**Computed effective hole mass and band gap, crystals that contain caesium**

The table lists the effective hole mass and band gap of 15 crystals that contain caesium, calculated with PBE in CP2K 2026.2. All structures were taken from an earlier relaxation with PBEsol.

```
crystal         structure  hole mass (mₑ)  band gap (eV)
CsPbIBr2             Amm2           0.185           1.62
Cs4NaLiSb2Cl12     I4/mmm           0.341           1.04
Cs4Sn3PbF12         Im-3m           0.234           1.65
CsInSe3            P2_1/c           1.263           1.36
CsTlGe2Cl6         P4/mmm           0.062           0.61
CsInS3             P2_1/c           1.861           2.05
Cs2GePbIBr5          I4mm           0.086           0.82
Cs2Pb2Br3Cl3         Pmmm           0.144           1.45
Cs2HfS3            P2_1/m           0.968           1.53
Cs2GePbI2Br4       I4/mmm           0.065           0.62
CsLiTa2O6            Pmm2           1.438           2.83
CsTiCuN2            P-4m2           0.845           0.84
Cs2VAgO4           Cmc2_1           4.192           2.78
CsSi             I4_1/acd           1.161           1.11
Cs2GePbI4Br2       I4/mmm           0.051           0.54
```

Crystals with larger effective hole masses mostly have larger band gaps as well. CsInSe3 and Cs4Sn3PbF12 go against this. CsInSe3 has the larger effective hole mass (1.263 mₑ against 0.234 mₑ), yet its band gap, 1.36 eV, is smaller than that of Cs4Sn3PbF12, 1.65 eV. A further case is CsTiCuN2 against Cs2Pb2Br3Cl3. Although CsTiCuN2 has the larger effective hole mass (0.845 mₑ versus 0.144 mₑ), its band gap is smaller, at 0.84 eV compared with 1.45 eV for Cs2Pb2Br3Cl3. No crystal in the table exceeds the effective hole mass of Cs2VAgO4, 4.192 mₑ, and none falls below that of Cs2GePbI4Br2, 0.051 mₑ.